Mean nearest-neighbour distance and surface energy across films with (11-20) faces

This page collects the calculated mean nearest-neighbour distance and surface energy of 16 films with (11-20) faces, obtained with SevenNet-l3i5+D3(BJ) in SevenNet 0.13.0.

```
crystal           crystal structure    film  mean nearest-neighbour distance (Å)  surface energy (J/m²)
ZnSiN2(11-20)                   R3m   7.6 Å                                 1.77                  1.551
Li2TaNbO6(11-20)                R-3  10.3 Å                                 1.91                  1.255
AlCuNCl(11-20)                 P3m1   6.5 Å                                 1.95                  1.101
InGaZnO4(11-20)                 R3m   8.3 Å                                 1.96                  1.257
ZrZnO3(11-20)                   R3c   5.3 Å                                 1.97                  1.411
RbSbF6(11-20)                   R-3   7.7 Å                                 2.03                  0.187
LaYO3(11-20)                   P3m1   5.7 Å                                 2.21                  1.426
Mg2SeS(11-20)                   R3m   8.3 Å                                 2.42                  0.723
GaAlAs2(11-20)                 P3m1   8.0 Å                                 2.44                  0.822
MgZnSe2(11-20)                  R3m  10.2 Å                                 2.46                  0.630
In2AsP(11-20)                   R3m   4.3 Å                                 2.55                  0.623
BeCdHgTe3(11-20)               P3m1   8.9 Å                                 2.60                  0.265
CsGeCl3(11-20)                  R3m   3.9 Å                                 2.62                  0.175
KBiS2(11-20)                   R-3m   6.1 Å                                 2.85                  0.675
BaAgBi(11-20)              P6_3/mmc   4.9 Å                                 2.98                  0.718
Ba2PCl(11-20)                  R-3m   6.9 Å                                 3.09                  0.651
```

Crystals with a higher surface energy mostly have a smaller mean nearest-neighbour distance. One exception is BaAgBi(11-20) compared with RbSbF6(11-20): a higher surface energy (0.718 J/m² against 0.187 J/m²), but a larger mean nearest-neighbour distance (2.98 Å against 2.03 Å).

A further exception: with 1.426 J/m² against 1.101 J/m², LaYO3(11-20) has a higher surface energy than AlCuNCl(11-20), yet a larger mean nearest-neighbour distance (2.21 Å against 1.95 Å). The surface energy of Mg2SeS(11-20) and of BaAgBi(11-20) is almost equal, 0.723 J/m² and 0.718 J/m², yet the mean nearest-neighbour distance differs clearly, 2.42 Å against 2.98 Å.